**Crystals of two elements: Fermi velocity and density of states near the Fermi level**

The table below lists the Fermi velocity and density of states near the Fermi level of 9 crystals of two elements, all of which I calculated with PBE+SOC in FLEUR. Before these calculations I relaxed the crystal structures with a different method, LDA.

```json
[
  {"crystal": "Li3Ga", "structure": "Fm-3m", "mean Fermi velocity (×10⁵ m/s)": 8.4, "DOS within 0.2 eV of the Fermi level (states/eV per atom)": 0.370},
  {"crystal": "Li3Ag", "structure": "Fm-3m", "mean Fermi velocity (×10⁵ m/s)": 7.4, "DOS within 0.2 eV of the Fermi level (states/eV per atom)": 0.363},
  {"crystal": "YGe", "structure": "Cmcm", "mean Fermi velocity (×10⁵ m/s)": 4.7, "DOS within 0.2 eV of the Fermi level (states/eV per atom)": 0.478},
  {"crystal": "Li3Au", "structure": "Fm-3m", "mean Fermi velocity (×10⁵ m/s)": 7.3, "DOS within 0.2 eV of the Fermi level (states/eV per atom)": 0.298},
  {"crystal": "Li3Mg", "structure": "Fm-3m", "mean Fermi velocity (×10⁵ m/s)": 7.4, "DOS within 0.2 eV of the Fermi level (states/eV per atom)": 0.521},
  {"crystal": "YAg2", "structure": "I4/mmm", "mean Fermi velocity (×10⁵ m/s)": 5.8, "DOS within 0.2 eV of the Fermi level (states/eV per atom)": 0.394},
  {"crystal": "AuSn2", "structure": "fluorite", "mean Fermi velocity (×10⁵ m/s)": 9.3, "DOS within 0.2 eV of the Fermi level (states/eV per atom)": 0.513},
  {"crystal": "Li3Cd", "structure": "Fm-3m", "mean Fermi velocity (×10⁵ m/s)": 7.8, "DOS within 0.2 eV of the Fermi level (states/eV per atom)": 0.434},
  {"crystal": "Ce3Ga", "structure": "Cu3Au type", "mean Fermi velocity (×10⁵ m/s)": 1.4, "DOS within 0.2 eV of the Fermi level (states/eV per atom)": 2.876}
]
```

No crystal here exceeds the Fermi velocity of AuSn2, which is 9.3 ×10⁵ m/s, and none falls below that of Ce3Ga, which is 1.4 ×10⁵ m/s. Between density of states near the Fermi level and Fermi velocity there is no evident link in these data. Averaged over the 5 crystals that contain lithium, the Fermi velocity comes to 7.7 ×10⁵ m/s, against 5.3 ×10⁵ m/s for the rest.